We consider 13 films that contain oxygen. Their minimum direct gap, ionisation energy and electron affinity were calculated at the revPBE level with SIESTA and are listed in the table. The crystal structures had been relaxed with PBE before these calculations.

```
crystal         crystal structure    film  minimum direct gap (eV)  ionisation energy (eV)  electron affinity (eV)
Al2O3(0001)                  R-3c   6.6 Å                    5.038                   6.869                     1.8
TaBiO4(110)              I4_1/amd   8.0 Å                    2.974                   7.142                     4.2
BaAu2PbO4(010)               C2/m   7.6 Å                    0.224                   4.388                     4.2
HfGeO4(001)                I4_1/a   7.9 Å                    3.702                   7.274                     3.8
TiSiO4(110)                I4_1md   4.4 Å                    3.356                   7.750                     4.4
LiTaO3(11-20)                 R3c   7.8 Å                    3.099                   6.726                     3.6
LaLuO3(11-20)                P3m1   7.5 Å                    3.480                   3.743                     0.5
LaSO(110)                    Cmce   8.2 Å                    2.132                   3.428                     1.4
HfO2(010)                  P2_1/c  10.4 Å                    2.183                   3.327                     1.1
NaBiO2(001)                  C2/c   4.8 Å                    2.366                   4.449                     2.1
Cs2CuAgO2(010)               C2/m   5.9 Å                    1.406                   1.730                     0.3
ZrHfO4(100)                 I-4m2   8.0 Å                    4.261                   6.474                     2.6
LiAlO2(11-20)                R-3m   4.2 Å                    2.571                   5.131                     2.6
```

The largest minimum direct gap in the table belongs to Al2O3(0001) (5.038 eV), and the smallest to BaAu2PbO4(010) (0.224 eV). The ionisation energy and the minimum direct gap broadly rise together: a higher ionisation energy usually goes with a larger minimum direct gap. An example that departs from the trend is TaBiO4(110). Its ionisation energy of 7.142 eV lies above the 3.743 eV of LaLuO3(11-20), yet its minimum direct gap is smaller: 2.974 eV against 3.480 eV. BaAu2PbO4(010) and HfO2(010) also depart from the trend. Although BaAu2PbO4(010) has the higher ionisation energy of the two, 4.388 eV compared with 3.327 eV, its minimum direct gap is smaller, 0.224 eV against 2.183 eV. For BaAu2PbO4(010) and NaBiO2(001), the ionisation energy is nearly the same, 4.388 eV and 4.449 eV, whereas the minimum direct gap differs clearly, 0.224 eV compared with 2.366 eV.